We calculated the formation energy, bulk modulus and volume per atom of 16 crystals of space group Pm that contain tin. The method was PET-OMat-S. The program was UPET 0.3.1. The results are collected in the table below. The column with the mean atomic mass needs no calculation. You can get it from the formula alone.

```
crystal        mean atomic mass (u)  formation energy (eV/atom)  bulk modulus (GPa)  volume per atom (Å³)
Sr4Ca4GeSn3                    78.3                       -0.66                  28                  34.3
Ti4Ni4Si2GeSn                  56.1                       -0.64                 151                  14.3
Ti2V2Si3Sn                     50.1                       -0.36                 136                  15.5
Si3Sn3N8                       39.5                       -0.33                 132                  13.6
Au3Pd3Sn2                     143.4                       -0.29                 119                  18.0
Ni3Pd3Sn2                      91.6                       -0.29                 154                  14.8
Cd3Pt3SnSb                    145.4                       -0.27                  71                  21.2
Nb3Ru3Si2GeSn                  82.9                       -0.26                 157                  17.4
V3Co3Si2GeSn                   57.7                       -0.26                 138                  14.3
Ag3Au2PdSn2                   132.7                       -0.14                  89                  18.9
Hg3Pt3Sn2                     178.1                       -0.13                  78                  21.2
Cu3Ag7Pd2Sn4                  102.1                       -0.07                  85                  17.7
Ni4CuAgSn2                     80.5                       -0.04                 139                  14.1
CuAg5Sn2                      105.0                        0.01                  75                  18.7
InCuAg4Sn2                    105.9                        0.02                  62                  20.0
Si5Sn2Pb                       73.1                        0.20                  57                  26.2
```

The volume per atom and the bulk modulus tend to move in opposite directions. Where the volume per atom is larger, the bulk modulus is usually lower. A few crystals may not follow this. The trend has exceptions, and Nb3Ru3Si2GeSn and Si3Sn3N8 are one example. Nb3Ru3Si2GeSn has a larger volume per atom than Si3Sn3N8 (17.4 Å³ versus 13.6 Å³). Still, the bulk modulus of Nb3Ru3Si2GeSn is higher (157 GPa versus 132 GPa). Nb3Ru3Si2GeSn and Cu3Ag7Pd2Sn4 make an instructive pair. The volume per atom is 17.4 Å³ for Nb3Ru3Si2GeSn and 17.7 Å³ for Cu3Ag7Pd2Sn4. The bulk modulus, however, is 157 GPa for Nb3Ru3Si2GeSn and 85 GPa for Cu3Ag7Pd2Sn4. Which crystal has the highest bulk modulus? The answer is Nb3Ru3Si2GeSn, with 157 GPa. The lowest bulk modulus is found for Sr4Ca4GeSn3, with 28 GPa. Take the 3 crystals that contain nickel. Their bulk modulus averages 148 GPa. The other crystals average 94 GPa.